Below are formation energy, density and lattice parameter a of 15 crystals of the Cu3Au type. The values come from MACE-MPA-0 calculations run in MACE. Mean atomic mass is not a calculated result. It follows from the formula.

| crystal | formation energy (eV/atom) | density (g/cm³) | mean atomic mass (u) | a (Å) |
|---|---|---|---|---|
| TaPt3 | −0.5410 | 20.053 | 191.5 | 3.99 |
| Ta3Ni | 0.0474 | 15.738 | 150.4 | 3.99 |
| Ag3Au | −0.0427 | 12.030 | 130.1 | 4.16 |
| Cs3Sr | 0.1359 | 2.102 | 121.6 | 7.27 |
| NbCd3 | 0.1538 | 9.139 | 107.5 | 4.28 |
| PdRh3 | 0.0879 | 11.931 | 103.8 | 3.87 |
| RhRu3 | 0.0915 | 12.004 | 101.5 | 3.83 |
| Ni3Pb | 0.1526 | 11.562 | 95.8 | 3.80 |
| TiAg3 | 0.2131 | 8.613 | 92.9 | 4.15 |
| VPd3 | −0.2341 | 10.273 | 92.6 | 3.91 |
| Sr3Ca | 0.0126 | 2.429 | 75.7 | 5.92 |
| HfAl3 | −0.3791 | 6.377 | 64.9 | 4.07 |
| AlFe3 | −0.1757 | 6.816 | 48.6 | 3.62 |
| Al3Ag | 0.0376 | 4.698 | 47.2 | 4.06 |
| TiAl3 | −0.3880 | 3.444 | 32.2 | 3.96 |

In most pairs of crystals, the one with the higher density also has the higher mean atomic mass. The tendency does not hold for VPd3 and Cs3Sr. Despite a higher density (10.273 g/cm³ against 2.102 g/cm³), VPd3 has a lower mean atomic mass, 92.6 u against 121.6 u. The volume per atom of Cs3Sr is 96.0 Å³, compared with 15.0 Å³ for VPd3. This is why Cs3Sr ends up less dense although its atoms are heavier. Density is mean atomic mass over volume per atom. The highest density in the table belongs to TaPt3 (20.053 g/cm³), the lowest to Cs3Sr (2.102 g/cm³). Mean density: 5.334 g/cm³ for the 4 crystals that contain aluminium, 10.534 g/cm³ for the rest.